## Computed outward shift of the neighbours and defect formation energy for germanium vacancies

This table gives calculated outward shift of the neighbours and defect formation energy for 18 germanium vacancies. The calculations used r2SCAN and were run in the unnamed code.

| crystal | crystal structure | defect | mean outward shift of neighbours (Å) | defect formation energy (eV) |
|---|---|---|---|---|
| Ti6Ni16Ge7 | Fm-3m | Ge vacancy (site 2 of 2), cell of 28 atoms | -0.113 | 2.426 |
| SiGe2C | P3m1 | Ge vacancy (next to 1 C), cell of 31 atoms | 0.391 | 0.239 |
| IrGeP | Pmn2_1 | Ge vacancy, cell of 23 atoms | 0.036 | 2.693 |
| WMoSi2Ge2 | Amm2 | Ge vacancy (next to 2 Ge, 2 Mo, 3 Si and 3 W), cell of 35 atoms | -0.057 | 1.801 |
| Ge3Sn | P3m1 | Ge vacancy (next to 4 Ge), cell of 35 atoms | -0.594 | 1.426 |
| GePb2 | I-4m2 | Ge vacancy, cell of 29 atoms | -0.512 | 0.668 |
| Si11Ge3 | Cm | Ge vacancy (site 3 of 3), cell of 55 atoms | -0.301 | 3.951 |
| Ag2GeO3 | Pmmn | Ge vacancy, cell of 23 atoms | 0.384 | 8.098 |
| CsGeI3 | R3m | Ge vacancy, cell of 44 atoms | 0.224 | 1.173 |
| In2Ge2O7 | Fd-3m | Ge vacancy, cell of 43 atoms | 0.193 | 12.058 |
| W5Ge3 | P6_3/mcm | Ge vacancy, cell of 31 atoms | -0.115 | 0.828 |
| SiGeSn2 | P3m1 | Ge vacancy (next to 4 Si), cell of 31 atoms | -0.649 | 1.992 |
| SiGe2Pb | Cm | Ge vacancy (site 3 of 4), cell of 31 atoms | -0.291 | 1.572 |
| Ca2Ge | antifluorite | Ge vacancy, cell of 47 atoms | 0.123 | 3.401 |
| CdCu2GeSe4 | I-42m | Ge vacancy, cell of 31 atoms | -0.137 | 2.728 |
| Ge11Pb | P3m1 | Ge vacancy (site 5 of 11), cell of 47 atoms | -0.165 | 2.426 |
| Ta4GeC3 | P-43m | Ge vacancy, cell of 63 atoms | -0.088 | 1.920 |
| Ti5Ge3O | P6_3/mcm | Ge vacancy, cell of 35 atoms | -0.034 | 3.386 |

For the crystals listed, the outward shift of the neighbours varies without any clear dependence on the defect formation energy. Only neutral defects are treated, and the energies assume exchange of atoms with the pure elements.